### Crystals that contain aluminium: calculated density, effective hole mass and minimum direct gap

This table gathers calculated values of the density, effective hole mass and minimum direct gap for 11 crystals that contain aluminium. All of them come from PBEsol calculations run in VASP. These calculations leave open whether all the crystals can be made, since some of them have so far existed only on paper.

```
crystal,density (g/cm³),hole mass (mₑ),minimum direct gap (eV)
ScAlIn2N4 (C2/m),6.6,0.47,1.8
AlCd2CuTe4 (I-42m),5.6,0.18,0.8
Sc4AlInN6 (C2/m),5.1,0.48,1.6
Al2InN3 (Cc),4.9,0.71,2.0
Al7InN8 (P4/mmm),4.8,0.43,3.6
AlIn2As2P (I-4m2),4.8,0.11,0.6
Al5InAs6 (P31m),4.1,0.24,1.5
Al4GaAs5 (Cm),4.0,0.20,1.6
Al2Ga4SbP5 (Cm),3.9,0.20,0.6
Al2Ga4AsP5 (Cm),3.8,0.29,1.3
ScAl4BN6 (P3m1),3.3,1.07,2.3
```

Comparing the columns shows that a larger minimum direct gap mostly accompanies a larger effective hole mass, even if the pattern has exceptions. One exception is Al2Ga4AsP5 compared with Al4GaAs5. Although the effective hole mass of Al2Ga4AsP5 is larger, at 0.29 mₑ against 0.20 mₑ, its minimum direct gap of 1.3 eV is smaller than the 1.6 eV of Al4GaAs5. Looking at the effective hole mass column, ScAl4BN6 stands at the top with 1.07 mₑ, whereas AlIn2As2P, at 0.11 mₑ, has the smallest effective hole mass of the table.